CP2K calculations with PBEsol provided the effective electron mass and band gap of the 6 crystals of three elements in the table. The structures used here had been relaxed previously with a separate method, PBE.

| crystal | structure | electron mass (mₑ) | band gap (eV) |
|---|---|---|---|
| CaSnO3 | cubic perovskite | 0.18 | 1.15 |
| ZnTeO4 | P2/c | 0.19 | 0.41 |
| Zr3HfS8 | Amm2 | 0.27 | 0.79 |
| Zr2Sn3O10 | Cmmm | 0.36 | 2.02 |
| LaLuO3 | Pnma | 0.41 | 4.38 |
| LuNbO4 | P2/c | 2.36 | 3.28 |

The table shows a tendency for the effective electron mass to rise with the band gap. CaSnO3 departs from this tendency: its band gap is larger than that of ZnTeO4 (1.15 eV against 0.41 eV), yet its effective electron mass is smaller (0.18 mₑ against 0.19 mₑ). Of the crystals listed, LuNbO4 has the largest effective electron mass (2.36 mₑ) and CaSnO3 the smallest (0.18 mₑ).